Calculations with optB88-vdW in SIESTA 5.4.2 provided the effective hole masses of the 6 crystals that contain oxygen collected in the following table. Structural relaxation preceded these calculations and was performed with PBE+D3(BJ). The column for mean atomic mass is derived from the composition of each crystal rather than from the calculations.

| crystal | structure | hole mass (mₑ) | mean atomic mass (u) |
|---|---|---|---|
| W4S3O5 | Cm | 0.609 | 76.0 |
| HfZnAl2O6 | P-3m1 | 1.760 | 39.4 |
| Al2CdSiO6 | P-3m1 | 1.405 | 29.0 |
| V2O5 | P2_1/m | 2.777 | 26.0 |
| ZnAl2SiO6 | P-3m1 | 1.406 | 24.3 |
| MgAl2SiO6 | P-3m1 | 1.300 | 20.2 |

The effective hole mass does not follow the mean atomic mass in any recognizable way across the crystals listed. The effective hole mass ranges from 0.609 mₑ for W4S3O5 to 2.777 mₑ for V2O5. These calculations make no statement about whether the crystals can all be obtained, and certain of them are known only as computed structures.